Using SevenNet 0.13.0 at the SevenNet-l3i5+D3(BJ) level, we computed the substitution energy and distance to the site's neighbours of 16 nitrogen-doped crystals that contain oxygen. The table collects these results.

| crystal | crystal structure | defect | substitution energy (eV) | mean distance to neighbours (Å) |
|---|---|---|---|---|
| SiO2 | P3_121 | N-doped, cell of 27 atoms | 5.4 | 1.735 |
| LaClO | P4/nmm | N-doped, cell of 24 atoms | 5.2 | 2.376 |
| LuScSi2O7 | C2 | N-doped, cell of 33 atoms | 5.2 | 1.688 |
| Sr2ZrHfO6 | I4/m | N-doped, cell of 30 atoms | 5.2 | 2.087 |
| La2O3 | C2/m | N-doped, −1% biaxial strain in the (11-20) plane, cell of 30 atoms | 5.1 | 2.715 |
| BaTiO3 | Amm2 | N-doped, cell of 30 atoms | 5.0 | 1.961 |
| NaNbO3 | R3c | N-doped, cell of 30 atoms | 4.9 | 1.941 |
| TiSi3O8 | Immm | N-doped, cell of 36 atoms | 4.8 | 1.792 |
| MgZnGe2O6 | R3 | N-doped, cell of 40 atoms | 4.7 | 1.957 |
| SnSiO4 | Cmmm | N-doped, cell of 24 atoms | 4.6 | 1.993 |
| PbO2 | P4_2/mnm | N-doped, cell of 24 atoms | 4.2 | 2.212 |
| MgZnO2 | Pmmn | N-doped, −2% biaxial strain in the (010) plane, cell of 32 atoms | 4.1 | 2.070 |
| ZrTiPb2O6 | Pmm2 | N-doped, cell of 40 atoms | 4.0 | 2.007 |
| MgZn3O4 | R-3m | N-doped, cell of 32 atoms | 3.8 | 2.089 |
| ScIn2Cu3O6 | C2/m | N-doped, cell of 36 atoms | 3.6 | 1.810 |
| HgO | Pnma | N-doped, cell of 32 atoms | 3.0 | 2.073 |

For these crystals, the distance to the site's neighbours and the substitution energy appear to vary independently of each other. With a distance to the site's neighbours of 2.070 Å and 2.073 Å, N-doped MgZnO2 and N-doped HgO are almost alike in this respect. Their substitution energy is not: 4.1 eV against 3.0 eV. All defects here are neutral. Their energies refer to atoms exchanged with the pure elements.